## Crystals that contain cadmium: minimum optical phonon frequency, volume per atom, maximum zone-centre phonon frequency without LO shift and band gap

Calculations with PBEsol in VASP give the minimum optical phonon frequency, volume per atom, maximum zone-centre phonon frequency without LO shift and band gap of the 10 crystals that contain cadmium shown in the table.

<table>
<tr><th>crystal</th><th>structure</th><th>min. optical phonon at Γ (cm⁻¹)</th><th>volume per atom (Å³)</th><th>max. phonon at Γ, no LO shift (cm⁻¹)</th><th>band gap (eV)</th></tr>
<tr><td>CdPdO3</td><td>Cc</td><td>49.0</td><td>13.100</td><td>683.7</td><td>0.00</td></tr>
<tr><td>CdPtS2</td><td>P4/mmm</td><td>46.6</td><td>17.331</td><td>297.1</td><td>0.00</td></tr>
<tr><td>MgCdPb2P4</td><td>I-4</td><td>51.5</td><td>26.367</td><td>353.2</td><td>0.00</td></tr>
<tr><td>SrCdAsBr</td><td>Pmm2</td><td>38.3</td><td>29.698</td><td>217.4</td><td>0.00</td></tr>
<tr><td>CdHg4S5</td><td>Imm2</td><td>23.2</td><td>25.380</td><td>280.4</td><td>0.00</td></tr>
<tr><td>MgZnCd2O4</td><td>Pm</td><td>66.7</td><td>13.778</td><td>552.4</td><td>0.49</td></tr>
<tr><td>LiInCd2Se4</td><td>I-42m</td><td>49.0</td><td>27.062</td><td>336.7</td><td>1.11</td></tr>
<tr><td>ZnCd3S4</td><td>P-43m</td><td>54.4</td><td>23.286</td><td>298.2</td><td>1.20</td></tr>
<tr><td>Be4CdSe5</td><td>I-4m2</td><td>48.4</td><td>18.863</td><td>578.7</td><td>2.22</td></tr>
<tr><td>BaCdC2O6</td><td>R-3m</td><td>−117.1</td><td>13.538</td><td>1414.4</td><td>2.67</td></tr>
</table>

- A higher maximum zone-centre phonon frequency without LO shift mostly goes with a smaller volume per atom in this table.
- Compare MgCdPb2P4 and CdPtS2: the maximum zone-centre phonon frequency without LO shift is 353.2 cm⁻¹ for MgCdPb2P4 and 297.1 cm⁻¹ for CdPtS2, so MgCdPb2P4 has the higher maximum zone-centre phonon frequency without LO shift. Its volume per atom, however, is larger: 26.367 Å³ against 17.331 Å³.
- Of the crystals in the table, 3 contain oxygen. Their mean volume per atom is 13.472 Å³, against 23.998 Å³ for the others.
- Reading down the volume per atom column, the largest value is that of SrCdAsBr, 29.698 Å³, and the smallest value is that of CdPdO3, 13.100 Å³.

The table of phonon frequencies should be read with one convention in mind: a negative value marks an imaginary frequency. Where such a value occurs, the structure is not stable in this form. Calculations of this type do not establish that all of these crystals can be made, and some have never been more than a model.